The table lists 13 films that contain selenium with their band gap, mean nearest-neighbour distance, electron affinity and ionisation energy, calculated with r2SCAN in the unnamed code.

```
crystal            crystal structure                     film  band gap (eV)  mean nearest-neighbour distance (Å)  electron affinity (eV)  ionisation energy (eV)
K2SeBr2O5(11-20)                   –  12 Å, Se at the surface           2.67                                1.957                   3.441                    6.11
Be4CdSe2S3(11-20)                R3m                    7.2 Å           3.15                                2.117                   3.123                    6.28
Zr2SeO3(010)                       –  10 Å, Se at the surface           2.18                                2.207                   4.619                    6.80
Mg2CdSeS2(100)                Cmc2_1                    6.2 Å           3.23                                2.421                   3.091                    6.32
Zn2CdSe3(10-10)               P6_3mc                    7.1 Å           1.94                                2.435                   3.889                    5.83
ZnInAsSe(11-20)                  R3m                    4.2 Å           2.25                                2.441                   3.392                    5.64
AgSbSe(010)                     Pnma                    4.3 Å           0.52                                2.546                   4.623                    5.14
GaCdSbSe(11-20)                  R3m                   15.1 Å           1.19                                2.546                   3.978                    5.17
Cd3SeS2(11-20)                 P-3m1                    7.7 Å           0.61                                2.576                   4.739                    5.35
SrAgBiSe3(010)                P2_1/m                    8.4 Å           1.58                                2.726                   3.783                    5.37
Ba2HfSe4(100)                 I4/mmm                   10.2 Å           1.50                                2.771                   3.161                    4.66
SnPbSe2(11-20)                  R-3m                   13.0 Å           0.93                                2.800                   3.648                    4.58
BaSe(110)                  rock salt                   11.6 Å           1.89                                3.226                   2.025                    3.91
```

Of all entries, the mean nearest-neighbour distance is largest for BaSe(110), at 3.226 Å, and smallest for K2SeBr2O5(11-20), at 1.957 Å. A tendency is seen for the mean nearest-neighbour distance to be smaller in crystals whose ionisation energy is higher. Against the tendency, the mean nearest-neighbour distance of SrAgBiSe3(010) is larger than that of AgSbSe(010) (2.726 Å against 2.546 Å), although SrAgBiSe3(010) has the higher ionisation energy (5.37 eV against 5.14 eV).